This table holds effective electron mass, band gap and mean nearest-neighbour distance of 7 crystals of three elements, all worked out by calculation in ABINIT with PBEsol.

| crystal | electron mass (mₑ) | band gap (eV) | mean nearest-neighbour distance (Å) |
|---|---|---|---|
| Ca2ZnN2 (I4/mmm) | 1.20 | 0.67 | 2.039 |
| HfPtGe (half-Heusler) | 0.99 | 1.16 | 2.644 |
| Sc2AlN3 (P3m1) | 1.49 | 2.59 | 1.994 |
| YInO3 (R32) | 0.32 | 2.62 | 2.177 |
| KMgBi (P4/nmm) | 0.06 | 0.45 | 3.205 |
| Mg4TeSe3 (P-43m) | 0.21 | 2.01 | 2.609 |
| MgGeP2 (I-42d) | 0.36 | 1.30 | 2.383 |

- On the whole, the effective electron mass is smaller where the mean nearest-neighbour distance is larger.
- Not every pair follows the tendency. HfPtGe has a larger mean nearest-neighbour distance than YInO3 (2.644 Å and 2.177 Å), but its effective electron mass is larger (0.99 mₑ and 0.32 mₑ).
- Sc2AlN3 has the largest effective electron mass in the table, at 1.49 mₑ, and KMgBi the smallest, at 0.06 mₑ.

Measured band gaps are usually larger than those from PBEsol.